## Computed band gap and effective hole mass of selected crystals of space group R3

The table below lists the band gap and effective hole mass of 12 crystals of space group R3, calculated with LDA in CP2K 2026.2. The crystal structures had been relaxed with PBE before these calculations were carried out. No calculation was needed for the mean atomic mass, which is obtained from the formula.

```
crystal        band gap (eV)  hole mass (mₑ)  mean atomic mass (u)
TiMn3O6                0.378             1.1                 30.87
AlGa3O6                2.836             1.5                 33.21
ScAlGa2O6              3.674             2.2                 30.74
Sc2GaInO6              2.921             2.1                 37.04
ZnCd5Se6               0.319             0.1                 91.77
ScGa3O6                2.864             1.8                 35.01
Mg4Ti2SiGeO12          3.161             1.6                 24.28
AlFe2BiO6              0.599             1.4                 44.36
LaSc2AlO6              4.037             2.1                 35.18
ZrTiZn2O6              3.175             1.6                 36.58
Mg5ZnSe6               1.914             0.4                 55.06
ScAlBi2O6              2.892             2.6                 58.59
```

LaSc2AlO6 has the largest band gap in the table, at 4.037 eV, whereas the smallest band gap belongs to ZnCd5Se6, at 0.319 eV. On the whole, the band gap is larger where the effective hole mass is larger.

The trend does not hold everywhere. Compare ScAlBi2O6 and ZrTiZn2O6, with an effective hole mass of 2.6 mₑ and 1.6 mₑ respectively. Although ScAlBi2O6 has the larger effective hole mass, its band gap of 2.892 eV is smaller than the 3.175 eV found for ZrTiZn2O6. Of the crystals in the table, 5 contain scandium. Their mean band gap is 3.278 eV, whereas that of the rest is 1.769 eV.